# Table: formation energy, longitudinal speed of sound and Poisson's ratio of crystals of three elements

For 18 crystals of three elements, the formation energy, longitudinal speed of sound and Poisson's ratio were calculated with SevenNet-0 using SevenNet. The results are tabulated below.

```
crystal               formation energy (eV/atom)  longitudinal speed of sound (km/s)  Poisson's ratio
Nb2PbS (Imm2)                            -0.3006                                4.35             0.41
RhIr2Mo (P3m1)                           -0.1409                                4.72             0.41
CoNiSn2 (Pmma)                           -0.1485                                4.37             0.38
GaBiO4 (P3_121)                          -1.0486                                2.13             0.37
MnCo2Pd5 (Cmmm)                           0.0155                                4.08             0.36
LaScAl4 (Pmma)                           -0.4923                                5.26             0.36
Zn2PbO4 (Cmmm)                           -1.1726                                4.96             0.35
GaAlP2 (R3m)                             -0.5411                                6.08             0.33
Sc2SnO5 (Cmcm)                           -2.8672                                7.15             0.33
Ti4CrN5 (Immm)                           -1.4973                                8.81             0.33
KInRh (half-Heusler)                      0.2539                                3.49             0.31
RbTaN2 (R-3m)                            -0.7495                                5.19             0.31
KBiTe2 (R-3m)                            -0.6587                                2.67             0.30
MgTiO3 (R-3c)                            -2.8800                                9.00             0.30
HfSiO4 (I4_1/amd)                        -3.2281                                7.10             0.30
TiAl2O5 (Cmcm)                           -3.0573                                9.01             0.29
HfGeO4 (P-42_1m)                         -2.5481                                6.53             0.28
Sr4Hf3O10 (I4/mmm)                       -3.3275                                6.04             0.27
```

Of the crystals in the table, KInRh had the highest formation energy (0.2539 eV/atom) and Sr4Hf3O10 the lowest formation energy (-3.3275 eV/atom). Crystals with a higher formation energy mostly had a lower longitudinal speed of sound. One case ran the other way: RhIr2Mo, with the higher formation energy (-0.1409 eV/atom against -1.0486 eV/atom for GaBiO4), had a longitudinal speed of sound of 4.72 km/s, higher than the 2.13 km/s of GaBiO4. For Ti4CrN5 and Sr4Hf3O10 the tendency did not hold either. The formation energy was -1.4973 eV/atom for Ti4CrN5 and -3.3275 eV/atom for Sr4Hf3O10, so the formation energy of Ti4CrN5 was higher. The longitudinal speed of sound was 8.81 km/s for Ti4CrN5 and 6.04 km/s for Sr4Hf3O10, so the longitudinal speed of sound of Ti4CrN5 was higher. The mean formation energy was -2.5162 eV/atom among the 8 crystals that contain oxygen and -0.4259 eV/atom among the rest.